For 13 point defects in crystals that contain silver, the density of states near the Fermi level and substitution energy were calculated with PBEsol using GPAW 26.7.0, and the results are given in the table.

| crystal | crystal structure | defect | DOS within 0.4 eV of the Fermi level (states/eV per atom) | substitution energy (eV) |
|---|---|---|---|---|
| Al3Ag | Cmmm | In-doped, cell of 32 atoms | 0.34 | 0.4 |
| Al4Ag3 | I4/mmm | B-doped, cell of 35 atoms | 0.33 | 2.0 |
| CaGaAgSb2 | P3m1 | Lu-doped, cell of 30 atoms | 0.30 | 0.2 |
| AlAg | Pm | Si-doped, cell of 32 atoms | 0.31 | 0.5 |
| MgZnAg6 | P4/mmm | Cd-doped, cell of 32 atoms | 0.28 | 0.5 |
| AgAu | R-3m | In-doped, cell of 32 atoms | 0.29 | -0.3 |
| Li3Ga2Ag3 | P-6m2 | Cd-doped, cell of 24 atoms | 0.34 | 0.0 |
| CuAg | R-3m | Ir-doped, cell of 32 atoms | 0.31 | 0.6 |
| AgAuSb | P4/nmm | Zn-doped, cell of 24 atoms | 0.30 | -0.1 |
| RbAgF3 | I4/mcm | Cs-doped, cell of 30 atoms | 0.26 | -0.1 |
| TiAg | P4/nmm | Au-doped, cell of 32 atoms | 0.55 | -0.6 |
| NiCuAgSn | F-43m | Sb-doped, cell of 32 atoms | 0.40 | 0.3 |
| AlAgTe2 | P3m1 | Pb-doped, cell of 36 atoms | 0.21 | 0.6 |

Values of the density of states near the Fermi level range from 0.21 states/eV per atom for Pb-doped AlAgTe2 to 0.55 states/eV per atom for Au-doped TiAg. When the crystals are compared by density of states near the Fermi level, no consistent pattern in the substitution energy emerges.